Band gaps for a set of crystals of four elements

Using GPAW 26.7.0 with local orbitals with PBE, we obtained the band gaps of 10 crystals of four elements, listed below. The mean atomic mass comes from the formula alone and needs no calculation.

```
crystal              band gap (eV)  mean atomic mass (u)
Cd2Hg2Te3Se (Cm)              0.00                 136.0
HfCu4SnO8 (P2/m)              0.00                  48.5
Al6Co2AgIr3 (P-3m1)           0.00                  80.4
Si3GeSnC3 (Pmm2)              0.00                  39.0
MgCu2SeS2 (P3m1)              0.00                  49.1
CaPbB4C4 (I422)               0.32                  33.9
AlInAsP (P3m1)                0.65                  61.9
Na4Ag2SbAs (Amm2)             0.66                  63.0
Cd3Pb2TeSe4 (Cm)              1.08                 119.5
SiGeN2O (Cm)                  3.42                  28.9
```

The mean atomic mass does not follow the band gap in any obvious way here. Calculations with PBE typically underestimate band gaps compared with measurement.